**Calculated band gap, density and mean nearest-neighbour distance of crystals with the half-Heusler structure**

The table below lists the band gap, density and mean nearest-neighbour distance of 17 crystals with the half-Heusler structure, calculated with AM05 in Quantum ESPRESSO.

| crystal | band gap (eV) | density (g/cm³) | mean nearest-neighbour distance (Å) |
|---|---|---|---|
| ZnAgP | 0.0 | 6.63 | 2.5518 |
| ZnAuAs | 0.0 | 9.83 | 2.6448 |
| NaZnAs | 0.0 | 4.45 | 2.7054 |
| ZnHgP | 0.0 | 8.22 | 2.6903 |
| VRuSb | 0.2 | 8.56 | 2.5834 |
| VFeP | 0.3 | 6.25 | 2.2825 |
| VFeSb | 0.3 | 8.15 | 2.4734 |
| VFeBi | 0.3 | 10.49 | 2.5320 |
| HfPdSi | 0.7 | 9.57 | 2.6027 |
| ZrPdSi | 0.8 | 6.84 | 2.6112 |
| TiPdSi | 0.8 | 6.18 | 2.5149 |
| ZrCoBi | 1.0 | 10.35 | 2.6546 |
| ZrCoSb | 1.1 | 8.31 | 2.6033 |
| ZrCoAs | 1.2 | 7.81 | 2.4951 |
| PbClF | 3.8 | 6.22 | 2.8304 |
| SrHF | 4.5 | 3.67 | 2.5103 |
| BaClF | 6.0 | 3.95 | 2.9682 |

The largest mean nearest-neighbour distance in the table belongs to BaClF (2.9682 Å), and the smallest to VFeP (2.2825 Å). The band gap and the mean nearest-neighbour distance vary largely independently of each other in these data. For ZrCoAs 2.4951 Å, ZrCoSb 2.6033 Å, ZrCoBi 2.6546 Å, with one element exchanged down the periodic table, the mean nearest-neighbour distance increases monotonically.